### Comparing volume per atom and density among crystals that contain lead

For 20 crystals that contain lead, we collect here the volume per atom and density as calculated with PBE using CP2K 2026.2. Unlike the other columns, the mean atomic mass comes from the formula alone rather than from the calculations.

\begin{tabular}{lrrr}
\hline
crystal & mean atomic mass (u) & volume per atom (Å³) & density (g/cm³) \\
\hline
SiGe2PbO8 (Pmmm) & 42.4 & 10.8 & 6.5 \\
CrPbO3 (cubic perovskite) & 61.4 & 11.8 & 8.7 \\
Nb3SnPb2O9 (P-3m1) & 63.7 & 13.6 & 7.8 \\
ScNbPb2O6 (Pmm2) & 64.8 & 14.4 & 7.5 \\
Ti2SnPb3O9 (Pm) & 65.3 & 14.8 & 7.3 \\
ScPb2SbO6 (Fm-3m) & 67.7 & 14.0 & 8.0 \\
BaSn2PbO6 (P4/mmm) & 67.8 & 14.7 & 7.7 \\
BaSrPb2O6 (Imm2) & 73.5 & 16.1 & 7.6 \\
HfTiPb2O6 (I4mm) & 73.7 & 13.7 & 9.0 \\
HfTiPb2O6 (R3m) & 73.7 & 13.6 & 9.0 \\
Zr3Ge2PbC2 (Cmm2) & 81.3 & 22.8 & 5.9 \\
SiGe2PbSe5 (Cm) & 86.2 & 26.5 & 5.4 \\
PbSnS2 (Cm) & 97.5 & 26.2 & 6.2 \\
Zr4AlPb (P-6m2) & 99.8 & 22.2 & 7.5 \\
Pb6SeS5 (P-3m1) & 123.5 & 28.0 & 7.3 \\
ZnPb3Se4 (R-3m) & 125.4 & 27.4 & 7.6 \\
CdHgPbSe3 (P-6) & 126.2 & 28.6 & 7.3 \\
LaScPb (I4/mmm) & 130.4 & 30.7 & 7.1 \\
La6SnPb (P4/mmm) & 144.9 & 33.7 & 7.1 \\
GeSnPb4 (P3m1) & 170.0 & 39.5 & 7.2 \\
\hline
\end{tabular}

The volume per atom spans from 10.8 Å³ for SiGe2PbO8 up to 39.5 Å³ for GeSnPb4. Broadly, crystals with a higher mean atomic mass also tend to have a larger volume per atom. Not every crystal follows this pattern. Compare HfTiPb2O6 (R3m) and Ti2SnPb3O9, whose mean atomic mass values are 73.7 u and 65.3 u, respectively. Although the mean atomic mass of HfTiPb2O6 (R3m) is higher, its volume per atom (13.6 Å³) is smaller than that of Ti2SnPb3O9 (14.8 Å³). Of the crystals in the table, 10 contain oxygen. Their mean volume per atom is 13.8 Å³, against 28.6 Å³ for the others.